**Table of density of states near the Fermi level and work function for films that contain aluminium**

Listed are 9 films that contain aluminium with their density of states near the Fermi level and work function, as calculated with optB86b-vdW in VASP 6.6.1. Structures had previously been relaxed with r2SCAN.

<table>
<tr><th>crystal</th><th>crystal structure</th><th>film</th><th>DOS within 0.2 eV of the Fermi level (states/eV per atom)</th><th>work function (eV)</th></tr>
<tr><td>NaAlGe(100)</td><td>P4/nmm</td><td>12.4 Å</td><td>0.095</td><td>3.4</td></tr>
<tr><td>Lu2AlGaB8(010)</td><td>Amm2</td><td>13.8 Å</td><td>0.270</td><td>4.3</td></tr>
<tr><td>AlPt(001)</td><td>P2_13</td><td>9.7 Å</td><td>0.295</td><td>4.7</td></tr>
<tr><td>AlCuAg(100)</td><td>Imm2</td><td>9.1 Å</td><td>0.388</td><td>4.5</td></tr>
<tr><td>Al5Ag(100)</td><td>C2/m</td><td>7.0 Å</td><td>0.490</td><td>4.1</td></tr>
<tr><td>Al4CoIr2(0001)</td><td>R-3m</td><td>13.3 Å</td><td>0.513</td><td>4.6</td></tr>
<tr><td>Al5Co2NiIr2(110)</td><td>P2/m</td><td>10.6 Å</td><td>0.549</td><td>4.6</td></tr>
<tr><td>Hf2AlN(11-20)</td><td>P6_3/mmc</td><td>7.9 Å</td><td>0.610</td><td>3.6</td></tr>
<tr><td>Zr3Al(0001)</td><td>P6_3/mmc</td><td>5.0 Å</td><td>1.995</td><td>4.2</td></tr>
</table>

The density of states near the Fermi level ranges from 0.095 states/eV per atom for NaAlGe(100) to 1.995 states/eV per atom for Zr3Al(0001). No consistent connection between density of states near the Fermi level and work function appears in the table.